### Crystals of 5 elements: minimum optical phonon frequency, maximum zone-centre phonon frequency without LO shift, formation energy and mean nearest-neighbour distance

The table lists the minimum optical phonon frequency, maximum zone-centre phonon frequency without LO shift, formation energy and mean nearest-neighbour distance of 9 crystals of 5 elements, calculated with MACE-MPA-0+D3(BJ) in MACE.

<table>
<tr><th>crystal</th><th>min. optical phonon at Γ (cm⁻¹)</th><th>max. phonon at Γ, no LO shift (cm⁻¹)</th><th>formation energy (eV/atom)</th><th>mean nearest-neighbour distance (Å)</th></tr>
<tr><td>AlGaCu2Te2Se2 (C2)</td><td>49</td><td>321</td><td>-0.3681</td><td>2.4599</td></tr>
<tr><td>Y2AlGaIn2N6 (Pm)</td><td>62</td><td>559</td><td>-0.7302</td><td>2.2037</td></tr>
<tr><td>YAl2CNO (R-3m)</td><td>90</td><td>737</td><td>-1.6602</td><td>1.9844</td></tr>
<tr><td>KYTaInO6 (P4mm)</td><td>-93</td><td>781</td><td>-2.6997</td><td>2.1388</td></tr>
<tr><td>CsLiTaNbO6 (R3m)</td><td>72</td><td>854</td><td>-2.5752</td><td>2.0258</td></tr>
<tr><td>NaHfTiBiO6 (F-43m)</td><td>-247</td><td>880</td><td>-2.6531</td><td>2.1241</td></tr>
<tr><td>LiHfTiBiO6 (F-43m)</td><td>-256</td><td>891</td><td>-2.6094</td><td>2.1203</td></tr>
<tr><td>Hf4Ti2SiGeO16 (P-4m2)</td><td>66</td><td>967</td><td>-3.2644</td><td>1.8115</td></tr>
<tr><td>Na2C2SN2O (Pm)</td><td>64</td><td>2200</td><td>-0.7210</td><td>1.5454</td></tr>
</table>

Of all entries, AlGaCu2Te2Se2 has the largest mean nearest-neighbour distance, at 2.4599 Å, while Na2C2SN2O has the smallest, at 1.5454 Å. Crystals with a larger mean nearest-neighbour distance mostly have a lower maximum zone-centre phonon frequency without LO shift. The trend fails for NaHfTiBiO6 against YAl2CNO. With the larger mean nearest-neighbour distance (2.1241 Å against 1.9844 Å), NaHfTiBiO6 has the higher maximum zone-centre phonon frequency without LO shift (880 cm⁻¹ against 737 cm⁻¹). Imaginary phonon frequencies appear in the table with a negative sign. Where they occur, the structure is not stable in this form.